Listed below are 10 crystals that contain aluminium together with their Young's modulus, elastic constant C12 and elastic constant C13. The values come from PET-MAD-S 1.6+D3(BJ) calculations performed in UPET 0.3.1.

```
crystal     structure  Young's modulus (GPa)  C12 (GPa)  C13 (GPa)
YSc2Al2N5        R-3m                 356.90     125.05         82
AlGaInN3         P3m1                 225.82     113.50         93
Al5AsN4           I-4                 252.32      98.78        131
YAlN2          P4/mmm                 342.18      74.48         88
Al2AsP            R3m                 109.99      46.31         37
Al3GaAs3P         R3m                 105.22      44.62         36
ZnAlBS4           I-4                  90.68      39.39         60
AlGaInSb3        P3m1                  62.55      31.26         27
AlGa3TlSb5        R3m                  62.12      30.75         27
ScAl2F9        P4/mmm                 156.68      27.97         24
```

- The Young's moduli range from 62.12 GPa for AlGa3TlSb5 to 356.90 GPa for YSc2Al2N5.
- Taken as a whole, the entries with a higher Young's modulus also show a higher elastic constant C12 in most cases.
- The trend does not hold for ScAl2F9 and ZnAlBS4. Although the Young's modulus of ScAl2F9 is higher (156.68 GPa compared with 90.68 GPa), its elastic constant C12 of 27.97 GPa is lower than the 39.39 GPa of ZnAlBS4.
- Averaged over the 4 crystals that contain nitrogen, the Young's modulus is 294.31 GPa. The remaining crystals average 97.87 GPa.